Calculated values of outward shift of the neighbours, defect formation energy and maximum shift of a host atom are given below for 18 lanthanum vacancies. All were obtained with PET-MAD-S 1.6 using UPET 0.3.1.

```
crystal   crystal structure                                                defect  mean outward shift of neighbours (Å)  defect formation energy (eV)  max. shift of a host atom (Å)
LaB6                  Pm-3m                          La vacancy, cell of 27 atoms                                -0.011                          4.48                          0.012
LaSe              rock salt                          La vacancy, cell of 31 atoms                                -0.009                          1.95                          0.018
LaS               rock salt                          La vacancy, cell of 31 atoms                                 0.022                         -2.37                          0.023
La2Al2I            P6_3/mmc                          La vacancy, cell of 39 atoms                                -0.001                          2.33                          0.045
LaB5C                  P4mm                          La vacancy, cell of 55 atoms                                -0.013                          2.26                          0.053
La4BiSb3              Pm-3m  La vacancy (next to 2 Bi and 4 Sb), cell of 31 atoms                                 0.057                          5.13                          0.069
LaRuSi               P4/nmm                          La vacancy, cell of 23 atoms                                -0.020                          2.76                          0.074
LaIrGe3                I4mm                          La vacancy, cell of 24 atoms                                -0.036                          4.19                          0.083
LaIrSi3                I4mm                          La vacancy, cell of 24 atoms                                -0.054                          4.39                          0.102
La2Mg17            P6_3/mmc           La vacancy (18-fold site), cell of 37 atoms                                 0.024                          2.73                          0.107
LaIn5Ir              P4/mmm                          La vacancy, cell of 27 atoms                                -0.110                          3.00                          0.137
BaLaMg4               F-43m                          La vacancy, cell of 23 atoms                                 0.053                          1.28                          0.163
LaCuSb2              P4/nmm                          La vacancy, cell of 31 atoms                                -0.079                          4.29                          0.240
KLaZnH6                P3m1                          La vacancy, cell of 53 atoms                                 0.258                          5.10                          0.305
La3In            Cu3Au type                          La vacancy, cell of 31 atoms                                -0.224                          0.34                          0.440
LaIr3                  R-3m           La vacancy (20-fold site), cell of 35 atoms                                -0.068                          2.79                          0.466
LaIr2           cubic Laves                          La vacancy, cell of 23 atoms                                -0.061                          1.38                          0.476
La2BiO2              I4/mmm                          La vacancy, cell of 24 atoms                                 0.201                          6.30                          0.669
```

No clear relation between the defect formation energy and the outward shift of the neighbours is apparent in this table. A close match in the defect formation energy is found between the La vacancy in La4BiSb3 and the La vacancy in KLaZnH6 (5.13 eV and 5.10 eV). Their outward shifts of the neighbours, 0.057 Å and 0.258 Å, are clearly apart.

Only neutral defects are considered, and the energies are stated for exchange of atoms with the pure elements.